You'll find 13 point defects in crystals that contain titanium listed below together with their change in volume per atom and distance to the site's neighbours, each calculated with PET-OMAD-S using UPET.

```
crystal      crystal structure                      defect  change in volume (%)  mean distance to neighbours (Å)
Ti2Sn                 P6_3/mmc  Bi-doped, cell of 36 atoms                 0.518                             2.93
TiAl10Mo                  P312  Zn-doped, cell of 36 atoms                −0.078                             2.79
TiTa2Si3Ge3                 C2                      25% Hf                 1.626                             2.76
HfTiSi4                   Amm2                      25% Al                 2.622                             2.68
Ti5Si3                P6_3/mcm  Nb-doped, cell of 32 atoms                 0.550                             2.62
Ti2Ta2VC5                 R-3m                      25% Pb                 5.490                             2.61
Ti2CuS4                 spinel                    12.5% Cl                 1.067                             2.52
Ti2NbCN2                  P3m1  Se-doped, cell of 24 atoms                 5.829                             2.43
Hf2Ti2C3N                  R3m                     16.7% B                 1.575                             2.32
Ti2Ta2NbC5                 R3m                       20% N                −0.760                             2.24
Hf3Ti2N5                  Immm                       10% C                 0.698                             2.15
TiSi3C4                   P3m1  Al-doped, cell of 32 atoms                 0.902                             1.99
TiSn3O8                   Immm                    16.7% Al                −2.574                             1.96
```

As far as this table goes, knowing the change in volume per atom of a crystal tells you little about its distance to the site's neighbours. Se-doped Ti2NbCN2 has the largest change in volume per atom in the table, at 5.829 %, and TiSn3O8 with 16.7% Al the smallest, at −2.574 %.